### Results for films with (11-20) faces that contain phosphorus: ionisation energy, electron affinity and band gap

The table below lists the ionisation energy, electron affinity and band gap of 9 films with (11-20) faces that contain phosphorus. All values were calculated with PBE in VASP. Lattice and atomic positions were taken from an earlier relaxation carried out with PBEsol.

```
crystal            crystal structure                    film  ionisation energy (eV)  electron affinity (eV)  band gap (eV)
MgZnPI(11-20)                   P3m1                   8.5 Å                    5.56                    3.91          1.645
In2SbP(11-20)                    R3m                   4.4 Å                    5.04                    3.56          1.483
Al2PN(11-20)                     R3m                   6.9 Å                    5.26                    3.88          1.378
AlIn4As2P3(11-20)                R3m                   8.3 Å                    5.19                    3.90          1.287
Al3AsP2(11-20)                  P3m1                   7.8 Å                    5.60                    4.35          1.254
In3As2P(11-20)                  P3m1                   8.5 Å                    4.99                    3.97          1.019
Mg3P2(11-20)                   P-3m1                   8.3 Å                    4.34                    3.40          0.936
AlInAsP(11-20)                   R3m                  16.3 Å                    4.98                    4.07          0.910
Cd4BiPCl2(11-20)                   –  9 Å, Bi at the surface                    4.70                    3.98          0.718
```

As a rule, where the ionisation energy is higher, the band gap is larger too. The ionisation energy of Al3AsP2(11-20) is higher than that of In2SbP(11-20), 5.60 eV compared with 5.04 eV, and still its band gap is smaller: 1.254 eV for Al3AsP2(11-20), 1.483 eV for In2SbP(11-20). Close agreement in ionisation energy between MgZnPI(11-20) and Al3AsP2(11-20), at 5.56 eV and 5.60 eV, is not matched in band gap, which comes to 1.645 eV and 1.254 eV respectively. Of all crystals in the table, MgZnPI(11-20) has the largest band gap, at 1.645 eV, and Cd4BiPCl2(11-20) the smallest, at 0.718 eV.